**Crystals of two elements: densities of states near the Fermi level**

The following table holds calculated values. It gives the densities of states near the Fermi level for 15 crystals of two elements. The calculations used revPBE in GPAW 26.7.0. The geometries come from an earlier relaxation with PBEsol, a separate method. The formula of each crystal gives its mean atomic mass. No calculation is involved in that value.

| crystal | structure | DOS within 0.2 eV of the Fermi level (states/eV per atom) | mean atomic mass (u) |
|---|---|---|---|
| TiCu | R-3m | 1.08 | 55.7 |
| Zr3Tl | Pm-3n | 0.96 | 119.5 |
| MnNi3 | Cu3Au type | 1.04 | 57.8 |
| AgAu2 | Immm | 0.26 | 167.3 |
| LuS | rock salt | 0.41 | 103.5 |
| LuS | wurtzite | 1.48 | 103.5 |
| Ni3Pd | P-6m2 | 2.00 | 70.6 |
| CoSb2 | Pnnm | 0.30 | 100.8 |
| CoB4 | Pnnm | 0.43 | 20.4 |
| RbN2 | I4/mmm | 0.66 | 37.8 |
| Si2Sn | P6/mmm | 0.51 | 58.3 |
| Zr3Hf | P6_3/mmc | 0.90 | 113.0 |
| Al4Ni3 | C2/m | 0.50 | 40.6 |
| Si3C | P3m1 | 0.26 | 24.1 |
| Zr2Ti3 | R-3m | 1.87 | 65.2 |

The 3 crystals that contain zirconium have a mean density of states near the Fermi level of 1.24 states/eV per atom. The remaining crystals have a mean of 0.74 states/eV per atom. The density of states near the Fermi level does not follow the mean atomic mass in any clear way here.